How antimony-doped crystals compare: distance to the site's neighbours, maximum gap near the Fermi level and substitution energy

Here are 14 antimony-doped crystals with their distance to the site's neighbours, maximum gap near the Fermi level and substitution energy. None of these numbers were measured. They come from r2SCAN calculations run in VASP.

```
crystal    crystal structure                      defect  mean distance to neighbours (Å)  max. gap near the Fermi level (eV)  substitution energy (eV)
Ba2TaBiO6                R-3  Sb-doped, cell of 40 atoms                           2.3353                                 2.7                     −0.04
Si3Sn                    R3m  Sb-doped, cell of 28 atoms                           2.5796                                 0.4                      0.56
CoAsS                  P2_13  Sb-doped, cell of 24 atoms                           2.4349                                 1.0                      0.63
GaCuTe2                I-42d  Sb-doped, cell of 32 atoms                           2.5697                                 0.6                      0.88
SiGe2                  I-4m2  Sb-doped, cell of 30 atoms                           2.6315                                 0.7                      1.09
Si                   diamond  Sb-doped, cell of 54 atoms                           2.5567                                 0.8                      1.10
Si7Ge                 P2_1/m  Sb-doped, cell of 32 atoms                           2.5688                                 0.4                      1.10
SiGe                wurtzite  Sb-doped, cell of 36 atoms                           2.5817                                 0.6                      1.22
CdS              zinc blende  Sb-doped, cell of 32 atoms                           2.6826                                 1.4                      3.31
Si7SnC8                F-43m  Sb-doped, cell of 32 atoms                           2.1031                                 1.8                      4.02
MgZnO2                    Pm  Sb-doped, cell of 24 atoms                           2.2564                                 1.5                      6.20
MgTiO3                   R3c  Sb-doped, cell of 40 atoms                           1.9999                                 3.3                      6.60
ScTaSi2O8              I-4m2  Sb-doped, cell of 36 atoms                           1.9219                                 2.9                      8.38
ZrSiO4              I4_1/amd  Sb-doped, cell of 36 atoms                           1.9224                                 2.6                      8.40
```

- As a rule, the maximum gap near the Fermi level goes down as the distance to the site's neighbours goes up. It is a tendency, not a law.
- Not every crystal fits. Sb-doped CdS has a larger distance to the site's neighbours than Sb-doped Si7Ge, 2.6826 Å against 2.5688 Å. Yet its maximum gap near the Fermi level is larger, 1.4 eV against 0.4 eV.
- The 5 crystals that contain oxygen have a mean distance to the site's neighbours of 2.0872 Å. The others average 2.5232 Å.
- At the top for distance to the site's neighbours stands Sb-doped CdS, with 2.6826 Å. At the bottom stands Sb-doped ScTaSi2O8, with 1.9219 Å.

Two points about the defects. They are neutral, and their energies are for atoms exchanged with the pure elements.